The bulk modulus and maximum zone-centre phonon frequency without LO shift below were calculated for 14 crystals of space group Cm with EAM, using LAMMPS.

```
crystal	bulk modulus (GPa)	max. phonon at Γ, no LO shift (cm⁻¹)
Cu4AgPt	97.4	239
Al5CoPt	107.0	316
Cu3AgPt	112.6	235
Ti2TaCo3	145.9	334
Fe3CoNi3	146.4	290
Fe3Co2Ni2	155.9	298
Fe3CoPt3	156.1	258
Co3Ni3Pd4	159.2	267
NiCu3Pt2	170.3	265
Fe2Co3Ni	172.1	320
FeCo2Pt	180.6	288
CoNiPt2	222.3	255
Ta2WMo2	247.3	246
TaW2Mo2	262.6	243
```

Sorting by maximum zone-centre phonon frequency without LO shift leaves the bulk modulus without a clear pattern.